Transverse speed of sound and density, crystals that contain boron

Transverse speed of sound and density of 11 crystals that contain boron, from PBEsol calculations in Quantum ESPRESSO.

| crystal | structure | transverse speed of sound (km/s) | density (g/cm³) |
|---|---|---|---|
| MgB2 | P6/mmm | 6.81 | 2.683 |
| BaB6 | Pm-3m | 5.54 | 4.394 |
| AlB3AsP3 | P3m1 | 5.22 | 3.361 |
| Ti3AlB | Pm-3m | 5.14 | 3.979 |
| B2SbP | P-4m2 | 4.74 | 5.013 |
| GaBP2 | R3m | 4.61 | 3.788 |
| Ta2NbB6 | R-3m | 4.58 | 10.596 |
| InB2P3 | I-4m2 | 4.17 | 4.152 |
| MgHfB2O6 | R-3 | 3.85 | 5.436 |
| YRu3B2 | P6/mmm | 3.59 | 8.916 |
| AlBSbN | R3m | 3.41 | 5.002 |

The highest transverse speed of sound belongs to MgB2 at 6.81 km/s, the lowest transverse speed of sound to AlBSbN at 3.41 km/s. Crystals with a higher density mostly have a lower transverse speed of sound. An exception is Ta2NbB6: its density is higher than that of AlBSbN (10.596 g/cm³ against 5.002 g/cm³), yet its transverse speed of sound is higher (4.58 km/s against 3.41 km/s).